Calculations with PBE0@PBE, performed in GPAW 26.7.0, provide the maximum gap near the Fermi level and maximum atomic spin moment of 7 point defects in crystals that contain fluorine, which are shown in the table. All structures had first been relaxed using PBEsol, and these calculations start from the relaxed geometries.

```
crystal,crystal structure,defect,max. gap near the Fermi level (eV),max. spin moment of an atom (μB)
LuYF6,Fm-3m,"Y interstitial, cell of 33 atoms",7.47,0.21
RbKAs2F12,P-1,"Ge-doped, cell of 32 atoms",6.85,0.12
CsKAs2F12,P-1,25% Si,6.61,0.14
K2Na3F5,R-3m,"H interstitial, cell of 31 atoms",5.23,0.25
K2PtF6,P-3m1,"H interstitial, cell of 28 atoms",3.85,0.66
Tl2SiF6,Fm-3m,"Hg-doped, cell of 36 atoms",2.84,0.46
PbF2,Pnma,12.5% In,2.75,0.31
```

Among the crystals in the table, the Y interstitial in LuYF6 has the largest maximum gap near the Fermi level, at 7.47 eV, and PbF2 with 12.5% In the smallest, at 2.75 eV. The maximum atomic spin moment and the maximum gap near the Fermi level tend to move in opposite directions: most crystals with a larger maximum atomic spin moment have a smaller maximum gap near the Fermi level. Not every pair follows this rule. With 0.66 μB against 0.31 μB, the H interstitial in K2PtF6 has a larger maximum atomic spin moment than PbF2 with 12.5% In, but its maximum gap near the Fermi level is larger: 3.85 eV compared with 2.75 eV.